# Films that contain hafnium and their minimum direct gap and surface energy

I ran PBEsol calculations in VASP for 14 films that contain hafnium. The table gives their minimum direct gap and surface energy.

| crystal | crystal structure | film | minimum direct gap (eV) | surface energy (J/m²) |
|---|---|---|---|---|
| HfO2(001) | P4_2/mnm | 8.0 Å | 3.28 | 2.186 |
| Cs2HfS3(010) | P2_1/m | 7.7 Å | 2.57 | 0.161 |
| HfWO4(100) | P4/nmm | 3.5 Å | 0.26 | 1.027 |
| HfTiO4(001) | P2/c | 5.0 Å | 2.84 | 1.208 |
| HfGeO4(001) | I4_1/a | 7.9 Å | 3.76 | 1.161 |
| Sr2ZrHfN4(010) | C2/m | 6.7 Å | 1.00 | 1.469 |
| CaHfO2F2(11-20) | R3m | 3.7 Å | 4.37 | 0.723 |
| HfTiSe4(010) | Pc | 6.5 Å | 1.04 | 0.396 |
| HfSnS3(010) | Pnma | 5.5 Å | 1.62 | 0.662 |
| Cs2HfCl6(111) | Fm-3m | 5.9 Å | 4.28 | 0.063 |
| HfTeO(11-20) | P3m1 | 5.3 Å | 1.23 | 0.677 |
| HfSnO4(001) | P2_1/c | 8.0 Å | 2.34 | 1.525 |
| Hf2N2O(100) | C2/m | 4.4 Å | 2.09 | 2.026 |
| ZrHfO4(100) | Cmmm | 10.2 Å | 2.61 | 1.221 |

The surface energy ranges from 0.063 J/m² for Cs2HfCl6(111) to 2.186 J/m² for HfO2(001). There is no clear link between minimum direct gap and surface energy among these crystals.